This table covers 13 crystals of space group R-3c. It shows density, volume per atom, band gap and lattice parameter c. Each value is an AM05 result from SIESTA 5.4.2.

```
crystal  density (g/cm³)  volume per atom (Å³)  band gap (eV)   c (Å)
Y2Se3                4.9                28.311            2.0  19.218
Ga2Se3               5.7                21.959            0.0  17.724
La2O3                6.2                17.360            3.8  15.565
In2O3                7.0                13.089            0.9  14.624
SrNbO3               5.8                13.049            0.0  13.916
LiBiO3               7.0                12.582            0.3  14.251
CaNbO3               4.9                12.313            0.0  13.552
LaAlO3               6.5                10.873            3.9  13.089
InBO3                5.4                10.678            2.7  15.499
YAlO3                5.4                10.137            5.0  12.642
ScAlO3               4.2                 9.467            4.0  12.460
GaBO3                4.9                 8.722            3.9  14.212
AlBO3                3.6                 7.972            5.7  13.712
```

The largest volume per atom belongs to Y2Se3 (28.311 Å³). The smallest volume per atom belongs to AlBO3 (7.972 Å³). As a rule, a larger lattice parameter c goes with a larger volume per atom. Some crystals may not follow it.

InBO3 goes against this. Its lattice parameter c is larger than that of SrNbO3, 15.499 Å against 13.916 Å. Yet its volume per atom is smaller: 10.678 Å³ against 13.049 Å³. Split the table in two. The 3 crystals that contain boron average 9.124 Å³ in volume per atom, the others 14.914 Å³. Replace one element by the next one down its group: ScAlO3 9.467 Å³, YAlO3 10.137 Å³, LaAlO3 10.873 Å³. Each step raises the volume per atom.

Keep in mind that AM05 band gaps usually come out smaller than measured band gaps.